Calculated values of change in volume per atom and distance to the site's neighbours follow for 12 point defects in crystals that contain zinc. Method: PBEsol. Program: unnamed code.

\begin{tabular}{lrrrr}
\hline
crystal & crystal structure & defect & change in volume (\%) & mean distance to neighbours (Å) \\
\hline
ZnHgS2 & P6\_3mc & Au-doped, cell of 32 atoms & -1.1 & 2.43 \\
ZnSnP2 & I-42d & Mo-doped, cell of 40 atoms & -1.0 & 2.35 \\
Zn2Al7 & P-31m & Ni-doped, cell of 27 atoms & -2.0 & 2.73 \\
ZnHgSeS & Pmm2 & Cl-doped, cell of 32 atoms & 1.3 & 2.75 \\
ZnO & zinc blende & Pb-doped, cell of 32 atoms & 3.6 & 2.30 \\
CaZn5Cd2O8 & P3m1 & 25\% In & 0.4 & 2.15 \\
ZnIn2SnAs4 & I-42m & Te-doped, cell of 32 atoms & 2.2 & 2.82 \\
Zn2Sn2Sb3As & C2 & Te-doped, cell of 32 atoms & 0.9 & 2.83 \\
ZrZn2 & cubic Laves & Ag-doped, cell of 24 atoms & 1.0 & 2.61 \\
ZnCuAgSnSe4 & I-4 & Hf-doped, cell of 32 atoms & -0.5 & 2.53 \\
Zn2GaAgSe4 & I-42m & Pb-doped, cell of 32 atoms & 2.9 & 2.76 \\
Zn2HgTe2Se & Cm & Ag-doped, +4.5\% biaxial strain in the (10-10) plane, cell of 24 atoms & -1.6 & 2.67 \\
\hline
\end{tabular}

Of the crystals listed, Pb-doped ZnO has the largest change in volume per atom (3.6 %). The smallest belongs to Ni-doped Zn2Al7 (-2.0 %). No clear pattern links the change in volume per atom to the distance to the site's neighbours among these crystals. Ni-doped Zn2Al7 and Cl-doped ZnHgSeS have nearly the same distance to the site's neighbours (2.73 Å and 2.75 Å) but clearly different change in volume per atom: -2.0 % against 1.3 %.